Mean nearest-neighbour distance and density of crystals of space group Pmc2_1, a worked exercise

The mean nearest-neighbour distance and density of 9 crystals of space group Pmc2_1 appear in the table that follows. They come from calculations with PBEsol, carried out in Quantum ESPRESSO 7.5. The mean atomic mass column is obtained from the formula alone, not from the computed results.

| crystal | mean nearest-neighbour distance (Å) | density (g/cm³) | mean atomic mass (u) |
|---|---|---|---|
| AlBSbN | 1.86 | 4.2 | 43.39 |
| Ga2PN | 2.07 | 5.0 | 46.11 |
| Cu2BrCl | 2.31 | 5.0 | 60.61 |
| ZnCdO2 | 2.02 | 6.3 | 52.45 |
| TiCo2NiSi2 | 2.29 | 6.6 | 46.77 |
| InCuSnO4 | 2.10 | 7.2 | 51.58 |
| HfTiSi2 | 2.52 | 7.5 | 70.63 |
| TiWSi2 | 2.48 | 8.5 | 71.97 |
| TaVGe4 | 2.58 | 9.2 | 87.07 |

As a general tendency, where the mean atomic mass is higher, the mean nearest-neighbour distance is larger too. Compare ZnCdO2 with TiCo2NiSi2: ZnCdO2 has the higher mean atomic mass, 52.45 u as against 46.77 u, and yet its mean nearest-neighbour distance (2.02 Å) is smaller than that of TiCo2NiSi2 (2.29 Å).